Calculations with r2SCAN in VASP 6.6.1 provided the minimum direct gap and effective hole mass of 10 crystals that contain scandium, which are summarized in the table below. Structural relaxation had been done separately, with PBEsol, prior to the calculations reported here.

```json
[
  {"crystal": "ScInO3 (R-3)", "minimum direct gap (eV)": 3.72, "hole mass (mₑ)": 2.3},
  {"crystal": "LaSc3O6 (P3m1)", "minimum direct gap (eV)": 4.03, "hole mass (mₑ)": 1.6},
  {"crystal": "Sc2Zn2CdO6 (R3m)", "minimum direct gap (eV)": 1.88, "hole mass (mₑ)": 1.2},
  {"crystal": "Y3ScO6 (P3m1)", "minimum direct gap (eV)": 4.67, "hole mass (mₑ)": 1.0},
  {"crystal": "Sc2GaInO6 (P-3m1)", "minimum direct gap (eV)": 2.75, "hole mass (mₑ)": 0.8},
  {"crystal": "Y3Sc2InN6 (Cm)", "minimum direct gap (eV)": 1.34, "hole mass (mₑ)": 0.7},
  {"crystal": "Cs2ScInH6 (Fm-3m)", "minimum direct gap (eV)": 1.41, "hole mass (mₑ)": 0.6},
  {"crystal": "Sc2AlN3 (Cm)", "minimum direct gap (eV)": 2.71, "hole mass (mₑ)": 0.4},
  {"crystal": "Sc4AlN5 (R-3m)", "minimum direct gap (eV)": 1.71, "hole mass (mₑ)": 0.4},
  {"crystal": "YScN2 (P2/m)", "minimum direct gap (eV)": 0.38, "hole mass (mₑ)": 0.4}
]
```

Averaged over the 5 crystals that contain oxygen, the effective hole mass is 1.4 mₑ. For the remaining crystals the average is 0.5 mₑ. The minimum direct gap and the effective hole mass tend to rise together: a larger minimum direct gap usually comes with a larger effective hole mass. Against this trend, Sc2AlN3 has a larger minimum direct gap than Y3Sc2InN6 (2.71 eV versus 1.34 eV), and still the effective hole mass of Sc2AlN3 is smaller: 0.4 mₑ against 0.7 mₑ.